# Calculated volume per atom and density for crystals of space group P-6m2

For 12 crystals of space group P-6m2, the table gives the volume per atom and density as calculated with LDA using Quantum ESPRESSO 7.5. Mean atomic masses come from the chemical formulas, not from the calculations.

```
crystal    volume per atom (Å³)  density (g/cm³)  mean atomic mass (u)
TaReB4                    9.055           12.543                  68.4
NbReB4                    9.092            9.812                  53.7
VMo2N3                    9.226            8.545                  47.5
Zr5Hf3N8                 11.406           10.042                  69.0
Y2BrNF2                  16.821            5.096                  51.6
Ag3Sn                    17.940           10.235                 110.6
TaSeS                    19.613            8.240                  97.3
NbWTe2Se2                22.147            8.621                 115.0
CaCdAsCl                 26.616            4.100                  65.7
CaCdAsBr                 28.488            4.478                  76.8
CaCdAsI                  31.929            4.607                  88.6
CsBa2PBr2                36.633            4.520                  99.7
```

As a rule, the density is lower where the volume per atom is larger, with some exceptions. One exception is Ag3Sn. It has a larger volume per atom than VMo2N3, 17.940 Å³ against 9.226 Å³, but a higher density, 10.235 g/cm³ against 8.545 g/cm³. Despite a larger volume per atom, Ag3Sn has the higher density of the two. Its atoms are heavier on average, 110.6 u compared with 47.5 u for VMo2N3, and density is mean atomic mass over volume per atom. The tendency also fails for NbWTe2Se2 compared with Y2BrNF2. Although NbWTe2Se2 has a larger volume per atom, 22.147 Å³ against 16.821 Å³, its density is higher: 8.621 g/cm³ against 5.096 g/cm³. NbWTe2Se2 takes up more volume per atom than Y2BrNF2 and is still denser. This follows from its higher mean atomic mass, 115.0 u against 51.6 u, with density being mean atomic mass over volume per atom.